Films with (111) faces: density of states near the Fermi level, mean nearest-neighbour distance and surface energy

The table below gives the density of states near the Fermi level, mean nearest-neighbour distance and surface energy of 9 films with (111) faces. All values were obtained from LDA calculations carried out in Quantum ESPRESSO 7.5.

| crystal | crystal structure | film | DOS within 0.2 eV of the Fermi level (states/eV per atom) | mean nearest-neighbour distance (Å) | surface energy (J/m²) |
|---|---|---|---|---|---|
| Ag3Hg(111) | Cu3Au type | 9.4 Å | 0.43 | 2.857 | 1.0 |
| FeNi3(111) | Cu3Au type | 6.0 Å | 0.99 | 2.409 | 2.6 |
| Al2Ru(111) | antifluorite | 13.3 Å | 0.39 | 2.449 | 1.5 |
| ZnPt3(111) | Cu3Au type | 4.5 Å | 1.02 | 2.672 | 2.0 |
| In(111) | fcc | 10.7 Å | 0.39 | 3.185 | 0.4 |
| Ni(111) | fcc | 4.0 Å | 1.85 | 2.380 | 2.5 |
| Al(111) | fcc | 16.2 Å | 0.42 | 2.816 | 1.0 |
| Au(111) | fcc | 11.7 Å | 0.30 | 2.853 | 1.2 |
| Nb(111) | bcc | 5.6 Å | 0.83 | 2.603 | 2.7 |

The mean nearest-neighbour distance broadly decreases as the surface energy increases across the table. This tendency is not without exceptions. Nb(111) has a higher surface energy than Ni(111) (2.7 J/m² against 2.5 J/m²), yet its mean nearest-neighbour distance is larger (2.603 Å against 2.380 Å). Of the crystals considered, Nb(111) has the highest surface energy, at 2.7 J/m², whereas In(111), at 0.4 J/m², has the lowest.